For 14 crystals of space group P2_1/c, the table gives the density and mean nearest-neighbour distance as calculated with PET-OMat-S in UPET. Mean atomic mass is fixed by the formula and is not a result of the calculations.

| crystal | mean atomic mass (u) | density (g/cm³) | mean nearest-neighbour distance (Å) |
|---|---|---|---|
| CdNiSb4 | 109.7 | 7.34 | 2.6231 |
| RuOsP4 | 69.2 | 7.73 | 2.2934 |
| MgAs4 | 64.8 | 4.47 | 2.5145 |
| ZrHfO4 | 55.6 | 7.17 | 2.0968 |
| TiWO4 | 49.3 | 7.07 | 1.9790 |
| MnRhS4 | 47.7 | 5.53 | 2.2625 |
| MgAs2P2 | 47.2 | 3.56 | 2.3799 |
| ZrSnO4 | 45.7 | 5.89 | 2.0949 |
| La2MgTiO6 | 44.6 | 5.92 | 2.0772 |
| GeSnO4 | 42.6 | 6.35 | 1.9361 |
| ZnGeN2 | 41.5 | 5.56 | 1.9105 |
| ScOF | 26.7 | 3.76 | 2.1046 |
| NaMnF4 | 25.7 | 3.13 | 1.9498 |
| TiSiO4 | 23.3 | 4.17 | 1.8130 |

A higher mean atomic mass tends to go with a larger mean nearest-neighbour distance. Compare TiWO4 and ScOF: the mean atomic mass of TiWO4 is higher (49.3 u against 26.7 u), but its mean nearest-neighbour distance is smaller (1.9790 Å against 2.1046 Å). CdNiSb4 has the largest mean nearest-neighbour distance in the table, 2.6231 Å, and TiSiO4 the smallest mean nearest-neighbour distance, 1.8130 Å.